Calculated lattice parameter a and longitudinal speed of sound of crystals of the CsCl type

This table gives calculated values of the lattice parameter a and longitudinal speed of sound for 15 crystals of the CsCl type. The calculations used PET-MAD-S 1.6 as implemented in UPET.

| crystal | a (Å) | longitudinal speed of sound (km/s) |
|---|---|---|
| InI | 4.226 | 2.36 |
| ThBi | 3.943 | 2.68 |
| LaHg | 3.900 | 2.72 |
| LaZn | 3.743 | 3.12 |
| YHg | 3.716 | 3.17 |
| LiLu | 3.554 | 3.46 |
| LiPb | 3.545 | 2.48 |
| LuAg | 3.522 | 3.29 |
| AuSn | 3.508 | 2.61 |
| LuAu | 3.493 | 3.06 |
| LiMg | 3.430 | 6.03 |
| TaW | 3.230 | 3.83 |
| NbMo | 3.230 | 4.99 |
| InRh | 3.207 | 4.35 |
| MgRh | 3.087 | 5.36 |

The lattice parameter a ranges from 3.087 Å for MgRh to 4.226 Å for InI. On the whole, the crystals whose longitudinal speed of sound is higher are those whose lattice parameter a is smaller. One counterexample is LaZn, whose longitudinal speed of sound of 3.12 km/s is higher than that of AuSn (2.61 km/s), although its lattice parameter a, 3.743 Å, is larger than the 3.508 Å of AuSn. Likewise, the lattice parameter a of LiLu is larger than that of LuAu (3.554 Å and 3.493 Å), even though LiLu has a higher longitudinal speed of sound (3.46 km/s and 3.06 km/s).